For 8 crystals that contain oxygen, the refractive indices at 589 nm with excitons were calculated with G0W0+BSE, using VASP, and are given in the following table. The crystal structures had previously been relaxed with r2SCAN. The mean atomic mass given in the table is not a result of the calculations but follows directly from the chemical formula.

| crystal | structure | mean atomic mass (u) | refractive index at 589 nm, with excitons |
|---|---|---|---|
| Al2O3 | R-3c | 20.39 | 1.760 |
| SiGeO4 | I4_1md | 27.45 | 1.856 |
| Mg2AlGa3O8 | R-3m | 29.48 | 1.858 |
| Ga2O3 | C2/m | 37.49 | 1.940 |
| Ca2ScTaO6 | Fm-3m | 40.21 | 2.112 |
| Ba2ZrSnO6 | Fm-3m | 58.06 | 2.125 |
| ZnO | rock salt | 40.69 | 2.174 |
| ScTaPb2O6 | Pmm2 | 73.63 | 2.615 |

Of all crystals listed, ScTaPb2O6 has the highest refractive index at 589 nm with excitons (2.615) and Al2O3 the lowest (1.760). A higher mean atomic mass goes, as a rule, with a higher refractive index at 589 nm with excitons. An exception is Ba2ZrSnO6 compared with ZnO. Although Ba2ZrSnO6 has the higher mean atomic mass, 58.06 u against 40.69 u, its refractive index at 589 nm with excitons of 2.125 is lower than the 2.174 of ZnO.